Band gaps for a set of crystals that contain aluminium

We calculated band gaps for 6 crystals that contain aluminium. The method was r2SCAN+D3(BJ), and the program was the unnamed code. The formula of each crystal fixes its mean atomic mass. The calculations play no part in it.

| crystal | band gap (eV) | mean atomic mass (u) |
|---|---|---|
| Al3BSb2N2 (Pm) | 0.000 | 45.4 |
| AlSe (P6_3mc) | 1.497 | 53.0 |
| Li3AlGa2O6 (Cm) | 1.815 | 23.6 |
| AlN (wurtzite) | 4.963 | 20.5 |
| Al2O3 (Cmc2_1) | 5.023 | 20.4 |
| Al2O3 (R-3c) | 7.246 | 20.4 |

Sorting by the band gap roughly sorts the crystals by the mean atomic mass in reverse. AlSe and Al3BSb2N2 go against the tendency. The band gap is larger for AlSe, at 1.497 eV against 0.000 eV. Its mean atomic mass is still higher, at 53.0 u against 45.4 u.